## Crystals of space group P4/mmm: Fermi velocity and density of states near the Fermi level

Below are Fermi velocity and density of states near the Fermi level of 14 crystals of space group P4/mmm. The values come from PBEsol calculations run in CP2K. The crystal structures used here had been relaxed with PBE. Unlike the other columns, mean atomic mass is fixed by the formula.

```
crystal  mean Fermi velocity (×10⁵ m/s)  mean atomic mass (u)  DOS within 0.2 eV of the Fermi level (states/eV per atom)
Hf3Mn                             2.862                 147.6                                                       1.25
CuW                               4.885                 123.7                                                       0.80
ZrRu2W                            3.445                 119.3                                                       0.98
ScHfRu2                           5.967                 106.4                                                       0.47
In2CuSn                           8.143                 103.0                                                       0.43
HfWN2                             6.303                  97.6                                                       0.53
ZrRu2Mo                           3.108                  97.3                                                       1.23
ZrNbRu2                           3.250                  96.6                                                       0.90
ZrCrRu2                           1.826                  86.3                                                       1.87
Zn2NiPd                           5.661                  74.0                                                       0.43
AlCuMo2                           5.653                  70.6                                                       0.49
Mn2CoPd                           3.853                  68.8                                                       0.45
Al2CoRh                           3.871                  54.0                                                       0.32
MgFeO2                            4.071                  28.0                                                       0.41
```

The table shows Fermi velocity falling as density of states near the Fermi level rises. Crystals with a higher density of states near the Fermi level mostly have a lower Fermi velocity. The tendency does not hold for HfWN2 and Al2CoRh. Despite a higher density of states near the Fermi level (0.53 states/eV per atom against 0.32 states/eV per atom), HfWN2 has a higher Fermi velocity, 6.303 ×10⁵ m/s against 3.871 ×10⁵ m/s.